Lattice parameter a and formation energy of crystals of space group R-3 that contain oxygen

This entry covers 11 crystals of space group R-3 that contain oxygen. Their lattice parameter a and formation energy come from SevenNet-l3i5+D3(BJ) calculations run in SevenNet.

```
crystal  a (Å)  formation energy (eV/atom)
CdSnO3    5.53                       -1.51
LiNbO3    5.23                       -2.49
MgSiO3    4.75                       -2.81
MgGeO3    4.98                       -2.23
Li8HfO6   5.43                       -2.36
Li8SnO6   5.44                       -2.00
In2O3     5.60                       -1.57
Li8ZrO6   5.46                       -2.31
Li8PbO6   5.51                       -1.82
Al3InO6   4.97                       -2.66
KSbO3     5.44                       -1.73
```

In general, where the formation energy is higher, the lattice parameter a is larger too, with some exceptions. It does not hold for MgGeO3 and Li8HfO6. Here the crystal with the higher formation energy, MgGeO3 (-2.23 eV/atom against -2.36 eV/atom), is also the one whose lattice parameter a is smaller (4.98 Å against 5.43 Å). The formation energy ranges from -2.81 eV/atom for MgSiO3 up to -1.51 eV/atom for CdSnO3.